For 6 crystals that contain silicon, the shear modulus and elastic constant C12 were calculated with WC, using GPAW. The results are collected in the table that follows.

| crystal | structure | shear modulus (GPa) | C12 (GPa) |
|---|---|---|---|
| Mg2Si | antifluorite | 46 | 24.6 |
| Si3Ge | P-4m2 | 59 | 32.2 |
| ZrSiO4 | F-43m | 20 | 97.0 |
| TiSiO4 | F-43m | 26 | 104.8 |
| SiGe | zinc blende | 56 | 53.7 |
| SiSn | zinc blende | 38 | 43.8 |

Crystals with a higher shear modulus tend, on the whole, to have a lower elastic constant C12. The trend fails for Si3Ge against Mg2Si: Si3Ge leads in shear modulus (59 GPa against 46 GPa), but its elastic constant C12 is higher (32.2 GPa against 24.6 GPa). The highest elastic constant C12 in the table belongs to TiSiO4 (104.8 GPa), the lowest to Mg2Si (24.6 GPa).